### Elastic constant C11, density and minimum optical phonon frequency of crystals that contain copper

Here we have 10 crystals that contain copper, and for each one the table lists the elastic constant C11, density and minimum optical phonon frequency, all calculated with MACE-MPA-0 in MACE.

```
crystal      structure  C11 (GPa)  density (g/cm³)  min. optical phonon at Γ (cm⁻¹)
Na3CuBr4         P-43m       18.7              2.9                               29
Ga3CuP2Te2       P-4m2      101.7              5.0                               49
Mg2ZnCu3          R-3m      141.9              5.6                               86
InCuSn2         P4/mmm       58.3              7.3                              −63
AlCu2Mo         P4/mmm      259.6              7.8                              125
Ni3Cu3Sb2        P-4m2      185.4              9.2                               70
CuAu3Sn4         P-3m1       89.7             10.3                               36
TaCu5             R-3c      246.0             10.5                               47
Cu3Pt       Cu3Au type      192.7             12.3                              126
CuIr2           I4/mcm      303.9             18.0                               64
```

As a rough rule in this table, a higher density goes along with a higher elastic constant C11, with some exceptions. One exception is InCuSn2 against Ga3CuP2Te2: InCuSn2 has the higher density (7.3 g/cm³ against 5.0 g/cm³), yet its elastic constant C11 is lower, 58.3 GPa against 101.7 GPa. Nothing in the table has a density above that of CuIr2, 18.0 g/cm³, or below that of Na3CuBr4, 2.9 g/cm³.

Here's how to read the minus signs in the frequency column: each one marks an imaginary phonon frequency. Where those show up, the structure isn't stable in the form we computed.